This table gathers the minimum direct gap, electron affinity and ionisation energy of 11 films with (11-20) faces, all computed at the HSE03 level with VASP. Before these calculations, the structures were relaxed with a different method, PBE.

| crystal | crystal structure | film | minimum direct gap (eV) | electron affinity (eV) | ionisation energy (eV) |
|---|---|---|---|---|---|
| SiC(11-20) | P-6m2 | 7.7 Å | 1.455 | 4.3 | 5.571 |
| TlBiSe2(11-20) | R-3m | 4.3 Å | 2.164 | 3.2 | 5.296 |
| In2PN(11-20) | P3m1 | 7.8 Å | 1.069 | 4.5 | 5.542 |
| Hg2SeS(11-20) | P3m1 | 8.7 Å | 1.437 | 4.6 | 6.064 |
| LaAuO2(11-20) | R-3m | 5.8 Å | 2.891 | 1.7 | 4.584 |
| CdHgTeSe(11-20) | – | 9 Å, Te at the surface | 1.719 | 4.1 | 5.792 |
| GaInAs2(11-20) | P3m1 | 4.2 Å | 2.244 | 3.5 | 5.741 |
| SnPbSeS(11-20) | R3m | 8.5 Å | 1.553 | 3.4 | 4.790 |
| ZnCdO2(11-20) | P3m1 | 6.9 Å | 1.994 | 4.7 | 6.654 |
| MgSnN2(11-20) | P3m1 | 6.9 Å | 1.149 | 4.6 | 5.762 |
| In2AsP(11-20) | P3m1 | 4.3 Å | 2.395 | 3.4 | 5.759 |

Where the electron affinity is larger, the minimum direct gap is generally smaller. One departure from the rule concerns ZnCdO2(11-20) and SiC(11-20). Although ZnCdO2(11-20) has the larger electron affinity (4.7 eV, compared with 4.3 eV), its minimum direct gap of 1.994 eV is larger than the 1.455 eV of SiC(11-20). The minimum direct gap ranges from 1.069 eV for In2PN(11-20) to 2.891 eV for LaAuO2(11-20).